Crystals of space group R3: mean nearest-neighbour distance, density and effective hole mass

This table reports calculated mean nearest-neighbour distance, density and effective hole mass for 9 crystals of space group R3. The calculations were made with r2SCAN in VASP 6.6.1. The mean atomic mass follows directly from the formula and does not depend on the calculations.

\begin{tabular}{lrrrr}
\hline
crystal & mean nearest-neighbour distance (Å) & density (g/cm³) & mean atomic mass (u) & hole mass (mₑ) \\
\hline
Ag6SbPSe6 & 2.5065 & 6.2 & 90.98 & 0.6 \\
Nb2PbO6 & 1.9829 & 6.5 & 54.33 & 2.1 \\
NaLiTa2O6 & 1.9819 & 7.2 & 48.78 & 2.5 \\
Li2TaBiO6 & 1.9755 & 7.5 & 49.98 & 2.1 \\
Ag6AsPO6 & 1.9510 & 7.3 & 60.65 & 0.8 \\
LiTi2BiO6 & 1.9410 & 5.9 & 40.76 & 2.1 \\
YAl2GaO6 & 1.9334 & 5.1 & 30.86 & 2.3 \\
Li4TaNb3O12 & 1.9199 & 5.4 & 33.97 & 2.0 \\
NaFeAs2O6 & 1.8524 & 4.4 & 32.47 & 4.2 \\
\hline
\end{tabular}

The table shows a general trend of higher densities in crystals with higher mean atomic masses. The tendency does not hold for Ag6SbPSe6 and Li2TaBiO6. The mean atomic mass is 90.98 u for Ag6SbPSe6 and 49.98 u for Li2TaBiO6, so it is higher for Ag6SbPSe6, whereas the density of Ag6SbPSe6 (6.2 g/cm³) is lower than that of Li2TaBiO6 (7.5 g/cm³). Ag6SbPSe6 has heavier atoms than Li2TaBiO6 but is still less dense, since each atom takes up more room (24.418 Å³ against 11.008 Å³). Among these crystals, the density reaches its maximum of 7.5 g/cm³ for Li2TaBiO6 and its minimum of 4.4 g/cm³ for NaFeAs2O6.

Not all of these crystals are necessarily possible to make, and calculations of this kind do not settle the question. Some exist only on paper.